Mean nearest-neighbour distance and effective hole mass in crystals of space group P6_3/mmc

Using PBE+D3(BJ) as implemented in GPAW 26.7.0, the mean nearest-neighbour distance and effective hole mass were computed for 6 crystals of space group P6_3/mmc. The table summarizes these values.

| crystal | mean nearest-neighbour distance (Å) | hole mass (mₑ) |
|---|---|---|
| Na3Sb | 3.067 | 0.2 |
| NaS | 2.507 | 0.9 |
| WMo3S8 | 2.400 | 0.7 |
| AlInO3 | 1.949 | 1.5 |
| LuAlO3 | 1.938 | 1.2 |
| LiO | 1.796 | 2.7 |

- The effective hole mass and the mean nearest-neighbour distance tend to move in opposite directions: most crystals with a larger effective hole mass have a smaller mean nearest-neighbour distance.
- Not every pair follows this rule. With 0.9 mₑ against 0.7 mₑ, NaS has a larger effective hole mass than WMo3S8, but its mean nearest-neighbour distance is larger: 2.507 Å compared with 2.400 Å.
- In this set, Na3Sb stands at the top in mean nearest-neighbour distance, with 3.067 Å, and LiO at the bottom, with 1.796 Å.